The work function, density of states near the Fermi level, surface energy and band gap given here for 12 films with (11-20) faces that contain antimony are results of PBEsol calculations carried out with VASP 6.6.1.

```
crystal          crystal structure    film  work function (eV)  DOS within 0.2 eV of the Fermi level (states/eV per atom)  surface energy (J/m²)  band gap (eV)
NbSbF(11-20)                   R3m   6.1 Å                 4.6                                                       0.38                    0.3            0.0
GeSnSb2(11-20)                 R3m   4.8 Å                 4.1                                                       0.36                    0.3            0.0
BiSb3(11-20)                   R3m   4.4 Å                 4.4                                                       0.29                    0.3            0.0
PtSb2(11-20)                 P-3m1   9.8 Å                 4.6                                                       0.60                    0.9            0.0
GaBSbN(11-20)                 P3m1   8.6 Å                 4.3                                                       0.10                    0.2            0.0
Sb(11-20)                     R-3m   4.3 Å                 4.3                                                       0.28                    0.4            0.0
ZnSiSb2(11-20)                 R3m  10.7 Å                 4.6                                                       0.27                    0.5            0.0
Mg4AlSb(11-20)                R-3m   7.0 Å                 3.9                                                       0.46                    0.7            0.0
PdSb(11-20)              NiAs type  12.3 Å                 4.7                                                       0.49                    0.9            0.0
Ni2SbAs(11-20)               P-6m2   5.6 Å                 4.7                                                       0.69                    1.2            0.0
CoCuSbAs(11-20)               P3m1   7.6 Å                 4.7                                                       0.54                    0.9            0.0
NiCuSb2(11-20)               P-3m1   8.1 Å                 4.6                                                       0.44                    1.0            0.0
```

- The surface energy ranges from 0.2 J/m² for GaBSbN(11-20) to 1.2 J/m² for Ni2SbAs(11-20).
- Crystals with a higher density of states near the Fermi level tend to have a higher surface energy as well.
- An exception is NbSbF(11-20): its density of states near the Fermi level is higher than that of ZnSiSb2(11-20) (0.38 states/eV per atom against 0.27 states/eV per atom), yet its surface energy is lower (0.3 J/m² against 0.5 J/m²).
- In addition, GeSnSb2(11-20) deviates from the tendency when compared with Sb(11-20). Its density of states near the Fermi level is higher (0.36 states/eV per atom compared with 0.28 states/eV per atom), whereas its surface energy is lower than that of Sb(11-20) (0.3 J/m² compared with 0.4 J/m²).